The values in the following table are the elastic constant C12, elastic constant C33 and effective electron mass of 11 crystals that contain hafnium. I obtained them from PBEsol calculations carried out in the unnamed code.

```
crystal,structure,C12 (GPa),C33 (GPa),electron mass (mₑ)
HfSi5N8,R-3m,143.38,527,0.45
HfGeO4,I4_1/amd,80.57,457,0.44
Ba3ZrHf2O9,P4/mmm,82.59,336,0.51
HfO2,P4_2/nmc,239.62,322,0.85
Hf3Si3N8,P-6,154.06,321,0.44
Hf2SN2,P6_3/mmc,167.25,278,0.44
Hf2CoCuGe2,R3m,94.05,257,0.48
HfSiS4,I4_1/amd,31.50,240,0.33
Lu2MgHfO6,R3,134.61,196,0.42
NaHf2BiO6,R3,94.99,176,0.58
HfZnCu2Se4,I-4,61.75,89,0.52
```

The effective electron mass ranges from 0.33 mₑ for HfSiS4 to 0.85 mₑ for HfO2. In this table the elastic constant C12 and the effective electron mass show no clear relation. A mean effective electron mass of 0.41 mₑ for the 3 crystals that contain silicon stands against a mean of 0.53 mₑ for all others.